# Calculated work function, density of states near the Fermi level and surface energy of films that contain aluminium

For 7 films that contain aluminium, the work function, density of states near the Fermi level and surface energy given below were calculated with PBE in SIESTA.

```
crystal,crystal structure,film,work function (eV),DOS within 0.2 eV of the Fermi level (states/eV per atom),surface energy (J/m²)
NaAlGe(100),P4/nmm,10.5 Å,3.3,0.18,0.6
AlAg(11-20),R-3m,10.4 Å,4.0,0.38,0.9
Al3Sn(100),I4/mmm,10.6 Å,4.0,0.42,0.6
Al2Pt(110),antifluorite,12.6 Å,4.3,0.42,1.4
Al4CuIr(11-20),R-3m,4.1 Å,4.2,0.67,1.5
TiAl2(100),Cmmm,5.9 Å,3.9,0.69,1.8
TaAl(10-10),R-3m,6.7 Å,3.9,0.81,2.0
```

Crystals with a higher surface energy tend to have a higher density of states near the Fermi level as well. AlAg(11-20) is an exception: its surface energy is higher than that of Al3Sn(100) (0.9 J/m² against 0.6 J/m²), yet its density of states near the Fermi level is lower (0.38 states/eV per atom against 0.42 states/eV per atom).